# Calculated values of maximum zone-centre phonon frequency without LO shift and effective electron mass for crystals that contain selenium

For 14 crystals that contain selenium, the maximum zone-centre phonon frequency without LO shift and effective electron mass were calculated with PBEsol using VASP. The results are tabulated below.

```
crystal      structure  max. phonon at Γ, no LO shift (cm⁻¹)  electron mass (mₑ)
Ba3GeSe4         Pm-3m                                 147.7                0.18
CaSe         rock salt                                 181.8                0.37
Sc2Ag2TeSe3       Fmm2                                 272.7                1.00
MgScSe2I          P2/m                                 288.4                0.74
MgScSe2I         I-4m2                                 294.8                0.59
MgZnCd2Se4        P3m1                                 299.2                0.09
MgZnCd2Se4         R3m                                 301.5                0.09
Mg3ZnSe4          C2/m                                 303.2                0.26
CaZnSeS            R3m                                 303.5                0.15
Zn3SeS2           Imm2                                 325.3                0.14
Zn3Cd2SeS4         R3m                                 336.3                0.12
WSe3            P4/ncc                                 344.0                0.32
Mg2ScSe3F        P-6m2                                 345.7                0.66
CaSeO4           F-43m                                 879.5                0.41
```

No clear relation between the maximum zone-centre phonon frequency without LO shift and the effective electron mass appeared in this table. Averaged over the 4 crystals that contain scandium, the effective electron mass was 0.75 mₑ, against 0.21 mₑ for the rest.